Calculated distance to the site's neighbours and change in volume per atom of point defects in crystals that contain mercury

Below are 10 point defects in crystals that contain mercury with their distance to the site's neighbours and change in volume per atom. All values were calculated with SevenNet-l3i5 using SevenNet 0.13.0.

```json
[
  {"crystal": "Zn3HgS4", "crystal structure": "P3m1", "defect": "5.56% Au", "mean distance to neighbours (Å)": 2.520, "change in volume (%)": 0.731},
  {"crystal": "MnHgTe2", "crystal structure": "P-4m2", "defect": "Al-doped, cell of 32 atoms", "mean distance to neighbours (Å)": 2.670, "change in volume (%)": -1.296},
  {"crystal": "MgZn2HgS4", "crystal structure": "P3m1", "defect": "6.25% N", "mean distance to neighbours (Å)": 2.059, "change in volume (%)": -2.517},
  {"crystal": "ZnCdHgS3", "crystal structure": "P3m1", "defect": "16.7% Sb", "mean distance to neighbours (Å)": 2.684, "change in volume (%)": 5.707},
  {"crystal": "CaHgSO", "crystal structure": "P6_3mc", "defect": "12.5% F, +1.6% biaxial strain in the (0001) plane", "mean distance to neighbours (Å)": 2.597, "change in volume (%)": 1.399},
  {"crystal": "MgHgS2", "crystal structure": "R3m", "defect": "25% N, +1.5% biaxial strain in the (0001) plane", "mean distance to neighbours (Å)": 2.410, "change in volume (%)": -4.272},
  {"crystal": "Ag2HgGeTe3S", "crystal structure": "Cm", "defect": "P-doped, cell of 32 atoms", "mean distance to neighbours (Å)": 2.422, "change in volume (%)": -0.302},
  {"crystal": "Zn2Hg2SeS3", "crystal structure": "P3m1", "defect": "Cl-doped, cell of 32 atoms", "mean distance to neighbours (Å)": 2.861, "change in volume (%)": 2.053},
  {"crystal": "ZnCd2HgTe4", "crystal structure": "P3m1", "defect": "Bi-doped, cell of 32 atoms", "mean distance to neighbours (Å)": 2.842, "change in volume (%)": 0.424},
  {"crystal": "CdHgS2", "crystal structure": "Pmm2", "defect": "8.33% As", "mean distance to neighbours (Å)": 2.588, "change in volume (%)": 1.372}
]
```

Of all entries, Cl-doped Zn2Hg2SeS3 has the largest distance to the site's neighbours, at 2.861 Å, and MgZn2HgS4 with 6.25% N the smallest, at 2.059 Å. The tendency is clear but not strict: a larger distance to the site's neighbours usually means a larger change in volume per atom. Al-doped MnHgTe2 and Zn3HgS4 with 5.56% Au do not fit. The distance to the site's neighbours is larger for Al-doped MnHgTe2 (2.670 Å against 2.520 Å), while the change in volume per atom of Al-doped MnHgTe2 is smaller (-1.296 % against 0.731 %). Al-doped MnHgTe2 (distance to the site's neighbours 2.670 Å) and ZnCdHgS3 with 16.7% Sb (distance to the site's neighbours 2.684 Å) are close in distance to the site's neighbours but differ clearly in change in volume per atom, -1.296 % against 5.707 %.